Each row gives the calculated elastic constant C11 and elastic constant C13 for one of 17 crystals that contain titanium. The calculations used PET-OMAD-S, run in UPET 0.3.1.

| crystal | structure | C11 (GPa) | C13 (GPa) |
|---|---|---|---|
| TiNb2Ru3 | P4/mmm | 329.16 | 202 |
| ZrHfTi2N4 | R3m | 440.09 | 184 |
| HfTiWC3 | P3m1 | 505.26 | 178 |
| TiTaMo2 | P4/mmm | 258.19 | 146 |
| Ti3Al2W3C4 | P3m1 | 360.94 | 133 |
| Ti3Pd5 | P4/mmm | 177.77 | 129 |
| Zr3TiH8 | I4/mmm | 156.48 | 126 |
| Ti2CuRu | P4mm | 224.40 | 122 |
| Zr2Hf2TiN5 | I4mm | 430.62 | 101 |
| Hf2TiC3 | I4/mmm | 447.71 | 87 |
| Zr2Ti3Nb | P-6m2 | 168.74 | 68 |
| TiAl | I4_1/amd | 140.41 | 56 |
| TiAl2Cu | R3m | 135.01 | 53 |
| TiCu2HgTe4 | I-42m | 59.29 | 50 |
| Ca2TiGeAs4 | I-4 | 106.29 | 31 |
| YTi2S4I | P4/mmm | 160.55 | 18 |
| Ba2TiSbS6 | P-3m1 | 82.67 | 15 |

The highest elastic constant C13 in the table belongs to TiNb2Ru3 (202 GPa), the lowest to Ba2TiSbS6 (15 GPa). A higher elastic constant C13 generally goes with a higher elastic constant C11. TiTaMo2 and Hf2TiC3 depart from this. TiTaMo2 has the higher elastic constant C13 (146 GPa against 87 GPa), yet its elastic constant C11 is lower (258.19 GPa against 447.71 GPa). Another case concerns Ti3Pd5 and Zr2Hf2TiN5. The elastic constant C13 is higher for Ti3Pd5 (129 GPa versus 101 GPa), and yet the elastic constant C11 of Ti3Pd5 (177.77 GPa) is lower than that of Zr2Hf2TiN5 (430.62 GPa).